# Crystals of space group R-3m: formation energy, density of states near the Fermi level, density and volume per atom

The table below lists formation energy, density of states near the Fermi level, density and volume per atom for 12 crystals of space group R-3m. All values were calculated with r2SCAN in the unnamed code.

| crystal | formation energy (eV/atom) | DOS within 0.2 eV of the Fermi level (states/eV per atom) | density (g/cm³) | volume per atom (Å³) |
|---|---|---|---|---|
| TiAl4 | -0.1067 | 0.506 | 3.2 | 16.34 |
| Ti3N2 | -1.6757 | 0.408 | 5.1 | 11.15 |
| CaHfH6 | -0.3501 | 0.053 | 6.2 | 7.54 |
| Sb3Te2 | -0.0378 | 0.523 | 6.4 | 32.38 |
| Al2Ga2CoAu | -0.2756 | 0.486 | 7.5 | 16.62 |
| Sn4C3O | 0.7101 | 0.220 | 7.8 | 14.07 |
| Ti2Mo3 | -0.1474 | 0.946 | 8.1 | 15.72 |
| NaPd4Sb2 | -0.4229 | 0.477 | 8.2 | 19.92 |
| PdRhO2 | -0.7388 | 0.145 | 8.3 | 12.03 |
| AlW2C | 0.0369 | 0.615 | 12.8 | 13.16 |
| Hf5N4 | -1.6801 | 0.455 | 13.6 | 12.86 |
| W3N2 | 0.0484 | 0.452 | 17.0 | 11.34 |

The volume per atom of Sb3Te2 is the largest in the set (32.38 Å³). The volume per atom of CaHfH6 is the smallest (7.54 Å³). Crystals with a larger volume per atom mostly have a higher density of states near the Fermi level as well. The trend fails for NaPd4Sb2 and AlW2C. Of the two, NaPd4Sb2 has the larger volume per atom, at 19.92 Å³ against 13.16 Å³. Yet its density of states near the Fermi level of 0.477 states/eV per atom is lower than the 0.615 states/eV per atom of AlW2C.